13 crystals that contain carbon listed. Their Poisson's ratio, transverse speed of sound and elastic constant C12 were calculated with MACE-MPA-0, run in MACE.

| crystal | structure | Poisson's ratio | transverse speed of sound (km/s) | C12 (GPa) |
|---|---|---|---|---|
| ZrVC2 | P4/mmm | 0.24 | 4.950 | 190.7 |
| TaNbV2C4 | P4/mmm | 0.26 | 4.615 | 262.4 |
| Zr4HfCN4 | R3m | 0.26 | 4.237 | 159.0 |
| TaNbC2 | P4/mmm | 0.27 | 4.268 | 288.1 |
| CrAlWC | P6_3mc | 0.28 | 3.400 | 144.8 |
| TaVC | P-3m1 | 0.32 | 3.221 | 167.4 |
| Nb2SbC | P6_3/mmc | 0.32 | 3.080 | 133.0 |
| NbVSiC | R3m | 0.33 | 3.352 | 119.1 |
| HfTa2SiC2 | P-3m1 | 0.33 | 2.469 | 138.7 |
| Zr3C | P6_322 | 0.34 | 2.498 | 88.1 |
| TaAlWC | R3m | 0.36 | 2.185 | 117.5 |
| TiNb2SiC4 | P3m1 | 0.37 | 3.029 | 132.7 |
| TaV2CN2 | P3m1 | 0.37 | 2.977 | 215.7 |

Trend: higher Poisson's ratio, lower transverse speed of sound. It holds for most rows, not all. TiNb2SiC4 is an exception with respect to HfTa2SiC2. Its Poisson's ratio is higher (0.37 against 0.33), but its transverse speed of sound is higher (3.029 km/s against 2.469 km/s). NbVSiC and Nb2SbC are another exception. NbVSiC has the higher Poisson's ratio (0.33 against 0.32), but its transverse speed of sound is higher (3.352 km/s against 3.080 km/s).